## Crystals of three elements: elastic constant C12 and longitudinal speed of sound

I ran 12 crystals of three elements through SevenNet at the SevenNet-0 level. The table gives their elastic constant C12 and longitudinal speed of sound.

| crystal | structure | C12 (GPa) | longitudinal speed of sound (km/s) |
|---|---|---|---|
| TaMoC2 | P4/mmm | 279 | 5.83 |
| VW2N3 | P-6m2 | 264 | 5.91 |
| AgPt2Ru | P3m1 | 197 | 4.00 |
| CoNi2Pd | P-6m2 | 184 | 5.36 |
| Ni2CuPt12 | I4/m | 179 | 3.82 |
| WSiC2 | P6_3mc | 175 | 5.98 |
| CdSnO3 | R-3 | 127 | 5.21 |
| Zr2GaC | P6_3/mmc | 81 | 5.29 |
| Mg4Se3S | P-43m | 41 | 4.96 |
| SnPb2S3 | P-3m1 | 32 | 3.46 |
| CuBiTe2 | P-4m2 | 29 | 2.68 |
| NaSbSe2 | R-3m | 27 | 3.56 |

- If you sort by elastic constant C12, the longitudinal speed of sound mostly rises along with it. A higher elastic constant C12 tends to mean a higher longitudinal speed of sound.
- AgPt2Ru and WSiC2 go against this. AgPt2Ru has the higher elastic constant C12 of the two (197 GPa against 175 GPa), but its longitudinal speed of sound is lower: 4.00 km/s against 5.98 km/s.
- Another case is Ni2CuPt12 against Zr2GaC. With 179 GPa against 81 GPa, Ni2CuPt12 has the higher elastic constant C12. Even so, its longitudinal speed of sound is lower: 3.82 km/s for Ni2CuPt12 and 5.29 km/s for Zr2GaC.
- WSiC2 has the highest longitudinal speed of sound, at 5.98 km/s. CuBiTe2 has the lowest, at 2.68 km/s.